The following table gives the calculated mean nearest-neighbour distance and longitudinal speed of sound for each of 8 crystals of space group P3m1 that contain phosphorus. All values were obtained with MACE-MPA-0 in MACE 0.3.16.

```
crystal	mean nearest-neighbour distance (Å)	longitudinal speed of sound (km/s)
AlGaInP3	2.4123	5.952
Ga3AsP2	2.3975	5.488
CaZn2AsP	2.5929	4.768
FeMoAsP	2.3492	6.345
In6As5P	2.6549	4.025
Ga8Sb3As3P2	2.4960	4.404
GaIn2P3	2.4885	5.014
B3SbAsP	2.0567	6.841
```

In most cases, the crystals whose mean nearest-neighbour distance is larger are those whose longitudinal speed of sound is lower. The tendency does not hold in every case. Compare AlGaInP3 and Ga3AsP2: the former has the larger mean nearest-neighbour distance (2.4123 Å against 2.3975 Å), but its longitudinal speed of sound is higher (5.952 km/s against 5.488 km/s).